A table of ionisation energy, band gap and electron affinity for films with (010) faces

Listed below are 17 films with (010) faces with their ionisation energy, band gap and electron affinity, each worked out in GPAW with PBEsol. All calculations start from crystal structures relaxed with LDA.

```
crystal          crystal structure                     film  ionisation energy (eV)  band gap (eV)  electron affinity (eV)
SrLiSb(010)                   Pnma                    7.1 Å                   3.296           1.16                   2.137
Li3Zn2SbO6(010)               C2/m                   13.4 Å                   5.593           2.50                   3.095
Si2N2O(010)                 Cmc2_1                   11.0 Å                   6.361           3.25                   3.106
ScInCu2O4(010)                C2/m                    8.1 Å                   4.307           0.83                   3.479
Sb4Te3S3(010)                 C2/m                    8.2 Å                   4.694           0.76                   3.937
Ta2O5(010)                    Cmmm                    6.4 Å                   5.637           1.69                   3.950
ZnCd2Te2Se(010)               Imm2                    8.7 Å                   5.155           1.18                   3.978
Ge2Sb2Se5(010)                  Cm                   11.2 Å                   4.489           0.47                   4.018
ZrPbS3(010)                   Pnma                    3.7 Å                   6.064           1.99                   4.071
ZnHg2Te3(010)                    –  13 Å, Te at the surface                   4.831           0.72                   4.107
HfSnS3(010)                   Pnma                    7.4 Å                   5.872           1.49                   4.383
Ga3AlAs4(010)                   Cm                    6.0 Å                   5.306           0.85                   4.454
SiSe2O6(010)                P2_1/c                    6.5 Å                   7.007           2.53                   4.479
ZnHg2Te2Se(010)                  –  13 Å, Se at the surface                   5.013           0.50                   4.510
Al3GaSbAs3(010)                 Cm                   10.2 Å                   5.093           0.57                   4.524
ZnHg2Te2S(010)                   –   13 Å, S at the surface                   5.086           0.31                   4.781
Si2GeN4(010)                P2_1/m                    4.4 Å                   5.761           0.69                   5.073
```

Of all the crystals in the table, Si2N2O(010) has the largest band gap at 3.25 eV, while ZnHg2Te2S(010) has the smallest band gap at 0.31 eV. On the whole, crystals with a larger band gap also have a higher ionisation energy, though not every pair follows this. SrLiSb(010) goes against this: its band gap is larger than that of Al3GaSbAs3(010) (1.16 eV against 0.57 eV), yet its ionisation energy is lower (3.296 eV against 5.093 eV). Comparing ScInCu2O4(010) with ZnHg2Te2S(010) gives a further exception. Although ScInCu2O4(010) has the larger band gap of the two (0.83 eV versus 0.31 eV), its ionisation energy is lower: 4.307 eV for ScInCu2O4(010) and 5.086 eV for ZnHg2Te2S(010). The band gap of SrLiSb(010), 1.16 eV, is very close to that of ZnCd2Te2Se(010), 1.18 eV. Their ionisation energy is not: 3.296 eV for SrLiSb(010) and 5.155 eV for ZnCd2Te2Se(010).